Using Quantum ESPRESSO with PBEsol, we computed the lattice parameter a, elastic constant C44 and minimum optical phonon frequency of 10 crystals of space group P-4m2 that contain germanium, and the table reports the results.

```
crystal,a (Å),C44 (GPa),min. optical phonon at Γ (cm⁻¹)
GeSnPb2,4.6151,21,20
Ge2SnPb,4.3998,30,34
SiGe2Pb,4.1444,37,47
SiGeSn2,4.2887,41,56
SiGe3,3.9632,65,82
Si3Ge,3.8786,72,115
Si7Ge,3.8595,73,99
Ge3C,3.5899,84,96
Ti2Pt2SiGe,4.1529,91,113
GeSiC2,3.1550,213,281
```

Crystals with a higher minimum optical phonon frequency tend to have a higher elastic constant C44 as well, although the trend is not strict. Compared with Ge3C, Si3Ge has a higher minimum optical phonon frequency (115 cm⁻¹ versus 96 cm⁻¹) but an elastic constant C44 that is lower (72 GPa versus 84 GPa), contrary to the general tendency. The 3 crystals that contain lead have a mean elastic constant C44 of 29 GPa, the others one of 91 GPa. The elastic constant C44 ranges from 21 GPa for GeSnPb2 to 213 GPa for GeSiC2.